## Point defects in crystals that contain molybdenum: density of states near the Fermi level and defect formation energy

For 8 point defects in crystals that contain molybdenum, the table gives the density of states near the Fermi level and defect formation energy as calculated with PBEsol in GPAW 26.7.0.

```
crystal     crystal structure                                                             defect  DOS within 0.4 eV of the Fermi level (states/eV per atom)  defect formation energy (eV)
TiNbRuMo                F-43m                                Ti-on-Mo antisite, cell of 32 atoms                                                        0.7                          -0.7
Ti3Al8Mo                 Amm2  Ti-on-Al antisite (next to 8 Al, 2 Mo and 2 Ti), cell of 36 atoms                                                        0.6                           0.2
Al7Mo                    Pm-3                                   C interstitial, cell of 33 atoms                                                        0.3                           1.3
Al3CuIrMo3               P3m1                                  Ir interstitial, cell of 33 atoms                                                        0.6                          -2.1
AlPtMo6                  Pm-3                                Al-on-Pt antisite, cell of 32 atoms                                                        0.7                           0.1
MoP                   WC type                                       Mo vacancy, cell of 35 atoms                                                        0.4                           2.4
RuMo3Si8                 Cmmm         Si vacancy (next to 3 Mo, 1 Ru and 4 Si), cell of 23 atoms                                                        0.4                           1.8
GaMo2C               P6_3/mmc                                       Mo vacancy, cell of 31 atoms                                                        0.5                           1.4
```

The table places the Mo vacancy in MoP at one end of the defect formation energy range, with 2.4 eV, and the Ir interstitial in Al3CuIrMo3 at the other, with -2.1 eV. Crystals with a higher density of states near the Fermi level mostly have a lower defect formation energy. One departure is seen for the Al-on-Pt antisite in AlPtMo6, whose density of states near the Fermi level of 0.7 states/eV per atom is higher than the 0.6 states/eV per atom of the Ir interstitial in Al3CuIrMo3, while its defect formation energy of 0.1 eV is higher than the -2.1 eV of the Ir interstitial in Al3CuIrMo3. A mean defect formation energy of -0.1 eV holds for the 4 crystals that contain aluminium, against 1.2 eV for the remaining ones.